Volume per atom and density across a set of crystals that contain titanium

Using VASP with PBE+D3(BJ), the volume per atom and density were calculated for 9 crystals that contain titanium, and the results are gathered in the table. The mean atomic mass is not a calculated result but follows directly from the chemical formula.

\begin{tabular}{lrrrr}
\hline
crystal & structure & volume per atom (Å³) & density (g/cm³) & mean atomic mass (u) \\
\hline
Li2TiWF12 & R-3m & 15.9 & 3.1 & 29.60 \\
Ti2GeO2 & I-4m2 & 16.1 & 4.1 & 40.07 \\
TiMoS4 & P-6m2 & 17.7 & 4.2 & 45.34 \\
TiS2 & P-3m1 & 17.9 & 3.5 & 37.33 \\
TiTa2MoS8 & Pmm2 & 18.3 & 5.8 & 63.52 \\
TiSnS4 & Cm & 20.7 & 3.9 & 49.14 \\
Hf3TiTe4Se4 & P3m1 & 25.5 & 7.6 & 117.47 \\
TiBr2Cl2 & C2 & 27.0 & 3.4 & 55.71 \\
HfTiBr5Cl3 & P1 & 29.2 & 4.2 & 73.22 \\
\hline
\end{tabular}

Of all entries, HfTiBr5Cl3 shows the largest volume per atom, 29.2 Å³, and Li2TiWF12 the smallest, 15.9 Å³. Broadly, crystals with a higher mean atomic mass also tend to have a larger volume per atom. Ti2GeO2 does not fit this tendency: its mean atomic mass is higher than that of TiS2 (40.07 u against 37.33 u), yet its volume per atom is smaller (16.1 Å³ against 17.9 Å³).